The values in the table come from GFN1-xTB calculations in tblite and give the elastic constant C12, elastic constant C11 and Debye temperature of 9 crystals of four elements.

<table>
<tr><th>crystal</th><th>structure</th><th>C12 (GPa)</th><th>C11 (GPa)</th><th>elastic Debye temperature (K)</th></tr>
<tr><td>GaInAsP3</td><td>P3m1</td><td>88.84</td><td>104.89</td><td>223.89</td></tr>
<tr><td>Al2InAsP4</td><td>P3m1</td><td>82.92</td><td>98.65</td><td>280.06</td></tr>
<tr><td>AlGa4As4N</td><td>R3m</td><td>49.34</td><td>106.35</td><td>288.33</td></tr>
<tr><td>AlGa4As4N</td><td>I-4m2</td><td>31.99</td><td>117.49</td><td>297.92</td></tr>
<tr><td>Si3Ge3PbC</td><td>P3m1</td><td>58.98</td><td>140.20</td><td>324.00</td></tr>
<tr><td>MgGa4CdO8</td><td>R3m</td><td>76.00</td><td>161.42</td><td>359.31</td></tr>
<tr><td>Al2GaAsP2</td><td>I-4m2</td><td>30.03</td><td>122.17</td><td>385.02</td></tr>
<tr><td>HfTi3CN3</td><td>P4mm</td><td>151.27</td><td>419.30</td><td>601.78</td></tr>
<tr><td>TiSi8SnC10</td><td>R3m</td><td>128.54</td><td>382.86</td><td>798.98</td></tr>
</table>

The elastic constant C11 and the Debye temperature largely go together: a higher elastic constant C11 usually comes with a higher Debye temperature. Compared with Al2InAsP4, GaInAsP3 has a higher elastic constant C11, 104.89 GPa against 98.65 GPa, but a Debye temperature that is lower, 223.89 K against 280.06 K. Splitting the table, we find a mean Debye temperature of 574.92 K for the 3 crystals that contain carbon and of 305.75 K for the rest. The Debye temperature is highest for TiSi8SnC10, at 798.98 K, and lowest for GaInAsP3, at 223.89 K.

The calculations do not establish that all of these crystals can be made. Several of them exist only in theory.